Table of change in volume per atom and distance to the site's neighbours for point defects in crystals that contain cadmium

This table gives the change in volume per atom and distance to the site's neighbours of 17 point defects in crystals that contain cadmium. All values were calculated with MACE-MPA-0 using MACE.

| crystal | crystal structure | defect | change in volume (%) | mean distance to neighbours (Å) |
|---|---|---|---|---|
| ZnCd3O4 | P-43m | Al-doped, cell of 32 atoms | −0.8 | 1.81 |
| MgZn6CdO8 | Cm | 5.56% Al | −0.4 | 1.82 |
| MgCdF4 | Cmmm | 25% O, +1.5% biaxial strain in the (010) plane | −0.7 | 2.22 |
| Cr2CdS4 | spinel | 12.5% Co | −1.5 | 2.33 |
| Zn3Cd2Te3Se2 | R3m | 11.1% P | −2.7 | 2.40 |
| Cd5Hg2Te6Se | Imm2 | P-doped, cell of 28 atoms | −2.6 | 2.53 |
| CdS | wurtzite | Au-doped, cell of 36 atoms | −0.4 | 2.53 |
| CdSnO3 | Pnma | 8.33% Se | 7.8 | 2.55 |
| Zn5Cd2Se2S5 | R3m | Cl-doped, cell of 42 atoms | 0.1 | 2.69 |
| Mg7CdTe2S6 | P3m1 | 4.76% Au | −0.4 | 2.70 |
| MnCd2S3 | P3m1 | Cl-doped, cell of 24 atoms | 0.8 | 2.73 |
| Cd5Te3Se2 | R3m | Sb-doped, cell of 30 atoms | 0.3 | 2.80 |
| Zn5Cd | P-6m2 | Al-doped, cell of 24 atoms | 0.4 | 2.80 |
| Cd2HgS3 | Imm2 | Cl-doped, cell of 30 atoms | 1.1 | 2.85 |
| TiCdNi | P-62m | 11.1% Au | 1.9 | 2.85 |
| Cd4TeSe3 | P4/mmm | Bi-doped, cell of 32 atoms | 0.1 | 3.00 |
| CdHgTeSe | Pmm2 | 25% Br | 2.1 | 3.09 |

In general, the distance to the site's neighbours is larger where the change in volume per atom is larger, though not in every case. For CdSnO3 with 8.33% Se and Bi-doped Cd4TeSe3, the trend is reversed: CdSnO3 with 8.33% Se has the larger change in volume per atom of the two (7.8 % and 0.1 %), but the distance to the site's neighbours of CdSnO3 with 8.33% Se (2.55 Å) is smaller than that of Bi-doped Cd4TeSe3 (3.00 Å).

In this set, the change in volume per atom is largest for CdSnO3 with 8.33% Se and smallest for Zn3Cd2Te3Se2 with 11.1% P. Separating the 3 crystals that contain oxygen from the rest gives mean changes in volume per atom of 2.2 % and −0.1 %, respectively.